# Calculated lattice parameter a, density and basal-plane product of resistivity and mean free path of crystals of space group P4/nmm that contain vanadium

Listed below are the lattice parameter a, density and basal-plane product of resistivity and mean free path of 8 crystals of space group P4/nmm that contain vanadium, as calculated using r2SCAN and the unnamed code.

| crystal | a (Å) | density (g/cm³) | basal-plane product of resistivity and mean free path (×10⁻¹⁶ Ω m²) |
|---|---|---|---|
| VAu | 3.195 | 13.294 | 10.0 |
| TaV | 3.135 | 12.225 | 4.3 |
| TaVGe | 3.587 | 11.122 | 13.4 |
| TaVSi | 3.680 | 9.312 | 10.7 |
| V2Pd | 2.980 | 8.353 | 7.0 |
| TiVGe | 3.569 | 6.347 | 11.7 |
| VSiGe | 3.187 | 6.205 | 11.3 |
| TiVSi | 3.497 | 4.927 | 9.2 |

Of all entries, TaVGe shows the largest basal-plane product of resistivity and mean free path, 13.4 ×10⁻¹⁶ Ω m², and TaV the smallest, 4.3 ×10⁻¹⁶ Ω m². Crystals with a larger lattice parameter a tend to have a larger basal-plane product of resistivity and mean free path as well. An exception is TaVSi: its lattice parameter a (3.680 Å) is larger than that of TiVGe (3.569 Å), yet its basal-plane product of resistivity and mean free path (10.7 ×10⁻¹⁶ Ω m²) is smaller than that of TiVGe (11.7 ×10⁻¹⁶ Ω m²). A further exception is found for TiVSi and VSiGe. Although TiVSi has the larger lattice parameter a (3.497 Å against 3.187 Å), its basal-plane product of resistivity and mean free path is smaller than that of VSiGe (9.2 ×10⁻¹⁶ Ω m² against 11.3 ×10⁻¹⁶ Ω m²). Averaged over the 3 crystals that contain germanium, the basal-plane product of resistivity and mean free path is 12.1 ×10⁻¹⁶ Ω m², and over the others 8.2 ×10⁻¹⁶ Ω m².